## Table of mean nearest-neighbour distance and density, crystals that contain nitrogen

The table gives mean nearest-neighbour distance and density of 7 crystals that contain nitrogen. These are calculated values, obtained with LDA in CP2K.

```
crystal      structure  mean nearest-neighbour distance (Å)  density (g/cm³)
BN             WC type                               1.7908              3.6
YGa2N3            P3m1                               1.9954              5.7
Ga3AlN4           R-3m                               2.0697              6.8
ScGaIn2N4         P3m1                               2.0472              6.0
AlGaIn2AsN3         Pm                               2.0268              6.0
GaAl3N4           P3m1                               1.8852              4.1
Al2GaN3           P3m1                               1.8829              4.4
```

The density ranges from 3.6 g/cm³ for BN to 6.8 g/cm³ for Ga3AlN4. Crystals with a higher density mostly have a larger mean nearest-neighbour distance as well. The trend fails for Al2GaN3 and GaAl3N4. Of the two, Al2GaN3 has the higher density, at 4.4 g/cm³ against 4.1 g/cm³. Yet its mean nearest-neighbour distance of 1.8829 Å is smaller than the 1.8852 Å of GaAl3N4.